We calculated the maximum zone-centre phonon frequency without LO shift and elastic constant C44 of 11 crystals that contain silver. The method was SevenNet-l3i5, and the program was SevenNet.

| crystal | structure | max. phonon at Γ, no LO shift (cm⁻¹) | C44 (GPa) |
|---|---|---|---|
| CdAgN | P-6m2 | 582.2 | 11.70 |
| Co4Cu3Ag | I4/mmm | 301.6 | 97.05 |
| Th2Ag | I4/mcm | 158.2 | 13.48 |
| CsAg3O2 | P-3m1 | 534.1 | 2.01 |
| CuAgCl2 | P4/mmm | 204.1 | 8.31 |
| ErYAg6 | R-3m | 151.2 | 5.45 |
| Al2Cu3Ag3 | R-3m | 240.9 | 0.61 |
| LiAg2AsO4 | I-42m | 714.7 | 10.82 |
| Cs2AgPBr6 | P4/mmm | 247.6 | 8.27 |
| AlCuAg2 | I-4m2 | 183.8 | 16.19 |
| GaCu2Ag4Si | R-3m | 193.3 | 5.81 |

We see no clear link between the elastic constant C44 and the maximum zone-centre phonon frequency without LO shift in these data. The maximum zone-centre phonon frequency without LO shift ranges from 151.2 cm⁻¹ for ErYAg6 to 714.7 cm⁻¹ for LiAg2AsO4.